## Crystals of space group R3 that contain oxygen: lattice parameter a and density

The table below lists the lattice parameter a and density of 9 crystals of space group R3 that contain oxygen, calculated with SevenNet-0 in SevenNet. For clarity, the mean atomic mass is derived from the formula and is not a calculated result.

```
crystal,mean atomic mass (u),a (Å),density (g/cm³)
Li2NbPO6,23.38,4.9892,3.884
Ti2AlRuO6,31.98,5.0263,5.288
ZrTiCd2O6,45.99,5.5780,5.862
KLiTa2O6,50.39,5.6113,6.553
YAl4Ga2InO12,32.15,5.1236,5.135
Lu4ScAl2GaO12,53.03,5.3345,7.530
Mg2TiSnO6,31.12,5.2206,4.640
TaNbH2O6,37.19,4.6515,6.730
ZnCuSn2O6,46.23,5.3758,6.512
```

At the upper end of the lattice parameter a values is KLiTa2O6 with 5.6113 Å. At the lower end is TaNbH2O6 with 4.6515 Å. The mean atomic mass and the lattice parameter a broadly rise together. Crystals with a higher mean atomic mass mostly also have a larger lattice parameter a. Compare TaNbH2O6 with Mg2TiSnO6. The mean atomic mass is 37.19 u for TaNbH2O6 and 31.12 u for Mg2TiSnO6, so it is higher for TaNbH2O6, yet the lattice parameter a of TaNbH2O6, 4.6515 Å, is smaller than the 5.2206 Å of Mg2TiSnO6.